The table below lists the mean nearest-neighbour distance, Poisson's ratio, Debye temperature and shear modulus of 14 crystals that contain gallium, as calculated with PET-OMat-S in UPET 0.3.1.

\begin{tabular}{lrrrrr}
\hline
crystal & structure & mean nearest-neighbour distance (Å) & Poisson's ratio & elastic Debye temperature (K) & shear modulus (GPa) \\
\hline
V2GaC & R3m & 2.193 & 0.21 & 619.2 & 118.0 \\
Ta2GaFe3 & P6\_3/mmc & 2.526 & 0.30 & 378.2 & 90.0 \\
Al3Ga3P2N4 & Cm & 2.012 & 0.24 & 617.4 & 82.3 \\
Li2AlGaGe2 & Ima2 & 2.604 & 0.19 & 437.4 & 47.7 \\
GaRu2Bi & P2\_1 & 2.601 & 0.37 & 242.5 & 40.5 \\
GaInBAs3 & Imm2 & 2.366 & 0.27 & 318.9 & 38.5 \\
GaIn2As2N & Cm & 2.234 & 0.29 & 285.0 & 33.5 \\
GaInAsP & P3m1 & 2.465 & 0.27 & 289.2 & 31.4 \\
Ga6Sb5P & Pmm2 & 2.589 & 0.24 & 261.4 & 30.1 \\
AlGaSbN & Pmc2\_1 & 2.146 & 0.34 & 286.2 & 26.6 \\
GaCdCuS3 & Cm & 2.344 & 0.32 & 291.9 & 26.2 \\
AlGaTeS2 & Pmm2 & 2.365 & 0.20 & 250.8 & 18.7 \\
AlGa2In5Te8 & C2 & 2.826 & 0.23 & 152.1 & 12.2 \\
GaCuTeS & Pm & 2.394 & 0.35 & 140.5 & 7.1 \\
\hline
\end{tabular}

Crystals with a higher shear modulus mostly have a higher Debye temperature as well. An exception is found in GaRu2Bi and GaCdCuS3: GaRu2Bi has the higher shear modulus of the two (40.5 GPa against 26.2 GPa), yet its Debye temperature is lower than that of GaCdCuS3 (242.5 K against 291.9 K).